For 10 point defects in crystals that contain iron, we calculated the outward shift of the neighbours, defect formation energy and maximum shift of a host atom with PET-OMat-S, using UPET, and the results are collected in the table below.

```json
[
  {"crystal": "Fe7Pt", "crystal structure": "Im-3m", "defect": "Fe vacancy (next to 6 Fe and 2 Pt), cell of 31 atoms", "mean outward shift of neighbours (Å)": 0.0, "defect formation energy (eV)": 1.71, "max. shift of a host atom (Å)": 0.101},
  {"crystal": "FeCo4Ni3", "crystal structure": "P-4m2", "defect": "Fe-on-Ni antisite (next to 4 Co, 4 Fe and 4 Ni), cell of 32 atoms", "mean outward shift of neighbours (Å)": 0.0, "defect formation energy (eV)": 0.18, "max. shift of a host atom (Å)": 0.016},
  {"crystal": "FeCu2GeS4", "crystal structure": "I-42m", "defect": "Cu vacancy, cell of 31 atoms", "mean outward shift of neighbours (Å)": 0.0, "defect formation energy (eV)": 0.39, "max. shift of a host atom (Å)": 0.085},
  {"crystal": "FeNi3", "crystal structure": "Cu3Au type", "defect": "Ni-on-Fe antisite, cell of 32 atoms", "mean outward shift of neighbours (Å)": 0.0, "defect formation energy (eV)": 0.04, "max. shift of a host atom (Å)": 0.002},
  {"crystal": "SrFe2As2", "crystal structure": "I4/mmm", "defect": "As-on-Fe antisite, cell of 25 atoms", "mean outward shift of neighbours (Å)": 0.3, "defect formation energy (eV)": 1.95, "max. shift of a host atom (Å)": 0.286},
  {"crystal": "Fe6Co5Ni", "crystal structure": "Pmmm", "defect": "Co vacancy (site 1 of 3), cell of 23 atoms", "mean outward shift of neighbours (Å)": -0.1, "defect formation energy (eV)": 1.51, "max. shift of a host atom (Å)": 0.106},
  {"crystal": "FeCoNi6", "crystal structure": "P4/mmm", "defect": "Co-on-Ni antisite (next to 4 Fe and 8 Ni), cell of 32 atoms", "mean outward shift of neighbours (Å)": 0.0, "defect formation energy (eV)": 0.05, "max. shift of a host atom (Å)": 0.014},
  {"crystal": "CrAlFe2", "crystal structure": "Heusler", "defect": "Cr-on-Fe antisite, cell of 32 atoms", "mean outward shift of neighbours (Å)": 0.0, "defect formation energy (eV)": 0.21, "max. shift of a host atom (Å)": 0.039},
  {"crystal": "Fe3Mo", "crystal structure": "P6_3/mmc", "defect": "Mo-on-Fe antisite, cell of 24 atoms", "mean outward shift of neighbours (Å)": 0.1, "defect formation energy (eV)": 0.98, "max. shift of a host atom (Å)": 0.147},
  {"crystal": "MnFeNi", "crystal structure": "P3m1", "defect": "Fe-on-Mn antisite, cell of 27 atoms", "mean outward shift of neighbours (Å)": 0.0, "defect formation energy (eV)": 0.05, "max. shift of a host atom (Å)": 0.005}
]
```

- The values of the defect formation energy span from 0.04 eV, found for the Ni-on-Fe antisite in FeNi3, to 1.95 eV, found for the As-on-Fe antisite in SrFe2As2.
- As a rule, though not without exceptions, a higher defect formation energy goes along with a larger maximum shift of a host atom in this set.
- An exception is the Fe vacancy in Fe7Pt: its defect formation energy is higher than that of the Mo-on-Fe antisite in Fe3Mo (1.71 eV against 0.98 eV), yet its maximum shift of a host atom is smaller (0.101 Å against 0.147 Å).
- Averaged over the 5 crystals that contain nickel, the defect formation energy is 0.37 eV, compared with 1.05 eV for the remaining ones.

The defect energies are for neutral defects, where atoms are exchanged with the pure elements.